### Calculated band gap and mean nearest-neighbour distance of crystals of space group C2 that contain selenium

We list 6 crystals of space group C2 that contain selenium in the table below. Each row shows the band gap and mean nearest-neighbour distance of one crystal. These values were computed with PBE in the unnamed code.

```
crystal     band gap (eV)  mean nearest-neighbour distance (Å)
Ga4FeAgSe8           0.00                               2.4363
Sn3Se2O4             0.73                               2.0956
Ge4Se7S              1.68                               2.3661
Te2Se                0.38                               2.6778
Ge3Se2O4             1.01                               1.9049
Si3Se2O4             2.51                               1.7756
```

Among these crystals, the band gap is largest for Si3Se2O4 (2.51 eV). It is smallest for Ga4FeAgSe8 (0.00 eV). As a rule, a larger band gap goes with a smaller mean nearest-neighbour distance in this table. Ge4Se7S and Sn3Se2O4 form an exception. Ge4Se7S has the larger band gap of the two, with 1.68 eV against 0.73 eV. Its mean nearest-neighbour distance, however, is larger, with 2.3661 Å against 2.0956 Å. In the series Si3Se2O4 2.51 eV, Ge3Se2O4 1.01 eV, Sn3Se2O4 0.73 eV, one element is replaced by the next one down its group. The band gap decreases with each step. Band gaps calculated with PBE are usually smaller than measured ones.